# Computed formation energy and median optical transition energy, crystals that contain magnesium

Calculations with PBEsol in VASP gave the formation energy and median optical transition energy shown below for 15 crystals that contain magnesium.

| crystal | structure | formation energy (eV/atom) | median optical transition energy (eV) |
|---|---|---|---|
| Mg2Si | antifluorite | −0.16 | 2.722 |
| Mg2AsP7 | P1 | −0.30 | 3.940 |
| MgP4 | P2_1/c | −0.32 | 4.101 |
| MgSiP2 | I-42d | −0.42 | 4.383 |
| CsMg4AsN2 | P4/mmm | −0.45 | 3.900 |
| MgPb2SeS2 | I4/mmm | −0.77 | 3.270 |
| CaMg2SbN | P4/mmm | −0.84 | 2.640 |
| Mg3BN3 | P4/mmm | −0.91 | 6.261 |
| Mg2PN3 | Cmc2_1 | −1.08 | 8.795 |
| Mg5HgSe2S4 | P3m1 | −1.14 | 5.956 |
| Mg3ZnSe2S2 | Cmm2 | −1.15 | 6.111 |
| Mg3ZnSe2S2 | Pm | −1.15 | 6.075 |
| Mg5CdO6 | P-6m2 | −2.41 | 8.786 |
| Mg5ZnO6 | P-6m2 | −2.54 | 9.535 |
| MgO | rock salt | −2.82 | 11.084 |

The median optical transition energy ranges from 2.640 eV for CaMg2SbN to 11.084 eV for MgO. The formation energy and the median optical transition energy tend to move in opposite directions. Where the formation energy is higher, the median optical transition energy is mostly lower. Mg2AsP7 departs from the tendency relative to CaMg2SbN: a higher formation energy (−0.30 eV/atom against −0.84 eV/atom) with a higher median optical transition energy (3.940 eV against 2.640 eV). Likewise, MgP4 and MgPb2SeS2 do not follow the tendency: although the formation energy of MgP4 (−0.32 eV/atom) is higher than that of MgPb2SeS2 (−0.77 eV/atom), the median optical transition energy of MgP4 (4.101 eV) is higher than that of MgPb2SeS2 (3.270 eV). The 3 crystals that contain oxygen have a mean median optical transition energy of 9.802 eV. The others average 4.846 eV.